This table covers 9 tin vacancies. The defect formation energy, outward shift of the neighbours and maximum shift of a host atom shown for each were computed with r2SCAN, and the runs were done in VASP.

```
crystal    crystal structure                                                defect  defect formation energy (eV)  mean outward shift of neighbours (Å)  max. shift of a host atom (Å)
Si5Sn3                  P3m1           Sn vacancy (next to 4 Sn), cell of 31 atoms                         -0.11                                 -0.51                           0.55
In5Sn                    R32                          Sn vacancy, cell of 23 atoms                          0.08                                 -0.08                           0.13
Ge3Sn                     Cm  Sn vacancy (next to 1 Ge and 3 Sn), cell of 23 atoms                          1.10                                 -0.43                           0.62
PtSn               NiAs type                          Sn vacancy, cell of 31 atoms                          2.39                                  0.06                           0.08
Sn                   diamond                          Sn vacancy, cell of 31 atoms                          2.39                                 -0.54                           0.54
Ge5Sn                     Cm            Sn vacancy (site 2 of 2), cell of 35 atoms                          2.54                                 -0.43                           0.61
TiPtSn          half-Heusler                          Sn vacancy, cell of 23 atoms                          4.41                                  0.01                           0.03
Rb2Sn2O3                R-3m                          Sn vacancy, cell of 27 atoms                          4.63                                  0.26                           0.39
Ba2ZrSnO6              Fm-3m                          Sn vacancy, cell of 39 atoms                         11.93                                  0.10                           0.10
```

If you sort the crystals by defect formation energy, the outward shift of the neighbours mostly increases along with it, though a few crystals break the pattern. Compare the Sn vacancy in Sn and the Sn vacancy in In5Sn. The defect formation energy is higher for the Sn vacancy in Sn (2.39 eV against 0.08 eV), but the outward shift of the neighbours of the Sn vacancy in Sn is smaller (-0.54 Å against -0.08 Å), contrary to the trend.